Films that contain aluminium: net spin moment per atom and work function

For 10 films that contain aluminium, I calculated the net spin moment per atom and work function with PBE, using VASP 6.6.1. The values are collected below.

<table>
<tr><th>crystal</th><th>crystal structure</th><th>film</th><th>net moment per atom (μB)</th><th>work function (eV)</th></tr>
<tr><td>AlFeRh2(110)</td><td>–</td><td>8 Å, Fe at the surface</td><td>1.0</td><td>4.8</td></tr>
<tr><td>AlFeCu6(111)</td><td>–</td><td>8 Å, Fe at the surface</td><td>0.4</td><td>4.8</td></tr>
<tr><td>AlCo2B(110)</td><td>–</td><td>8 Å, B at the surface</td><td>0.3</td><td>4.7</td></tr>
<tr><td>VAlCoCu(110)</td><td>P4mm</td><td>7.8 Å</td><td>0.0</td><td>4.6</td></tr>
<tr><td>MnAl2Cu(110)</td><td>P4/mmm</td><td>8.0 Å</td><td>0.7</td><td>4.6</td></tr>
<tr><td>Mn2AlGa(110)</td><td>Pmmm</td><td>13.0 Å</td><td>1.3</td><td>4.6</td></tr>
<tr><td>TiAlCo2(110)</td><td>P4/mmm</td><td>6.2 Å</td><td>0.0</td><td>4.5</td></tr>
<tr><td>VAl3(100)</td><td>I4/mmm</td><td>5.7 Å</td><td>0.1</td><td>4.4</td></tr>
<tr><td>AlCoCu(110)</td><td>half-Heusler</td><td>9.8 Å</td><td>0.3</td><td>4.2</td></tr>
<tr><td>Li3Al2Fe3(110)</td><td>–</td><td>8 Å, Li at the surface</td><td>0.8</td><td>3.4</td></tr>
</table>

The net spin moment per atom and the work function vary largely independently of each other in these data. For the 4 crystals that contain cobalt, the net spin moment per atom averages 0.1 μB. The remaining crystals average 0.7 μB.